### Fermi velocity and density of states near the Fermi level of elemental crystals

For 8 elemental crystals, the Fermi velocity and density of states near the Fermi level were calculated with Elk at the LDA level and are given in the table. Structural relaxation had been carried out beforehand with PBEsol.

| crystal | mean Fermi velocity (×10⁵ m/s) | DOS within 0.2 eV of the Fermi level (states/eV per atom) |
|---|---|---|
| Ti (bcc) | 3.134 | 2.15 |
| Pt (bcc) | 6.826 | 0.96 |
| Cr (bcc) | 5.420 | 0.70 |
| Pb (bcc) | 13.371 | 0.58 |
| Bi (Pm-3m) | 16.899 | 0.55 |
| In (I4/mmm) | 15.061 | 0.44 |
| Cu (P6_3/mmc) | 9.805 | 0.31 |
| Ag (P6_3/mmc) | 13.600 | 0.27 |

The density of states near the Fermi level is highest for Ti (2.15 states/eV per atom) and lowest for Ag (0.27 states/eV per atom). Crystals with a higher density of states near the Fermi level mostly have a lower Fermi velocity. The trend is broken by Bi and Cu. With 0.55 states/eV per atom, Bi has a higher density of states near the Fermi level than Cu with 0.31 states/eV per atom, but the Fermi velocity of Bi (16.899 ×10⁵ m/s) is higher than that of Cu (9.805 ×10⁵ m/s).